Films with (100) faces that contain carbon: density of states near the Fermi level, work function and mean nearest-neighbour distance

We calculated the density of states near the Fermi level, work function and mean nearest-neighbour distance of 13 films with (100) faces that contain carbon. The method was r2SCAN, and the program was the unnamed code.

```
crystal          crystal structure                     film  DOS within 0.2 eV of the Fermi level (states/eV per atom)  work function (eV)  mean nearest-neighbour distance (Å)
Ta6SiC5(100)                     –  10 Å, Ta at the surface                                                        0.3                 3.8                                2.162
Ta4Mo2SiC5(100)                  –  10 Å, Mo at the surface                                                        0.3                 4.3                                2.132
NbW2CN2(100)                    C2                    9.1 Å                                                        0.4                 3.5                                2.110
Ta2VC3(100)                   Immm                    9.2 Å                                                        0.4                 4.0                                2.084
Ta3NbWC5(100)                    –    9 Å, W at the surface                                                        0.4                 4.8                                2.083
HfTi3B2C2(100)                   –   9 Å, Hf at the surface                                                        0.4                 3.2                                2.019
ZrTi3B2C2(100)                   –   9 Å, Zr at the surface                                                        0.4                 3.1                                2.018
Ti2BC(100)                  P2_1/m                    4.4 Å                                                        0.5                 3.2                                2.013
Nb2V2CN3(100)                 Imm2                    5.7 Å                                                        0.6                 4.1                                2.003
YNi2B2C(100)                I4/mmm                    5.3 Å                                                        0.5                 4.1                                1.824
ZrCoBC(100)                 P4/nmm                    6.7 Å                                                        0.5                 4.3                                1.824
LaBC(100)                     I4mm                    6.0 Å                                                        0.3                 3.4                                1.774
LuC2(100)                   I4/mmm                    7.0 Å                                                        0.2                 3.4                                1.663
```

Within this set, the density of states near the Fermi level does not follow the work function in any evident way. 3 crystals in the table contain titanium. Their mean work function is 3.2 eV. The remaining crystals average 4.0 eV.